Below are 9 crystals of space group Immm with their Debye temperature, Poisson's ratio and volume per atom. We computed them with PET-OMat-S, using UPET 0.3.1.

```
crystal    elastic Debye temperature (K)  Poisson's ratio  volume per atom (Å³)
MgScB4                            1100.3             0.12                 9.832
Zr3Ti2N5                           675.7             0.27                11.183
Li3NiC4                            654.5             0.22                10.118
Ta2MoSi6                           555.0             0.20                14.363
Y4InN5                             539.9             0.23                14.434
MnFeNi5Pt                          431.4             0.28                11.865
VCu2                               382.2             0.34                12.239
ReW3                               360.0             0.30                15.898
Ni4PtSi10                          351.6             0.39                13.942
```

Across the table, the Poisson's ratio ranges from 0.12 for MgScB4 to 0.39 for Ni4PtSi10. A higher Debye temperature tends to go with a lower Poisson's ratio. The trend fails for Zr3Ti2N5 and Ta2MoSi6. Zr3Ti2N5 has the higher Debye temperature of the two, 675.7 K against 555.0 K. Still, its Poisson's ratio is higher, at 0.27 against 0.20.